## Calculated band gap and volume per atom of crystals of space group P1

Listed below are the band gap and volume per atom of 10 crystals of space group P1. The numbers come from calculations with vdW-DF-cx as the method and SIESTA as the code.

```
crystal,band gap (eV),volume per atom (Å³)
Ti2Br3Cl5,2.0,26.524
Na10In2Se3S5,1.8,24.805
AlInCu2SeS3,0.8,20.813
Si6PbC,0.0,19.121
Co2Ni2SiGe3,0.0,12.934
ZrZn4Si2GeN8,2.5,11.480
Zn4Si2GeSnN8,1.9,11.469
HfZn4Si2GeN8,2.6,11.435
H2SO3,5.1,10.538
H2SeO3,3.8,10.528
```

The band gap and the volume per atom move mostly in opposite directions: a larger band gap usually goes with a smaller volume per atom. Ti2Br3Cl5 and Co2Ni2SiGe3 go against this tendency: Ti2Br3Cl5 has the larger band gap (2.0 eV against 0.0 eV), yet its volume per atom is larger, 26.524 Å³ against 12.934 Å³. A further exception is Na10In2Se3S5: its band gap of 1.8 eV is larger than that of Si6PbC (0.0 eV), yet its volume per atom of 24.805 Å³ is larger than that of Si6PbC, which is 19.121 Å³.

It should be kept in mind that some of these crystals exist only on paper, and calculations like these do not show whether they can be made.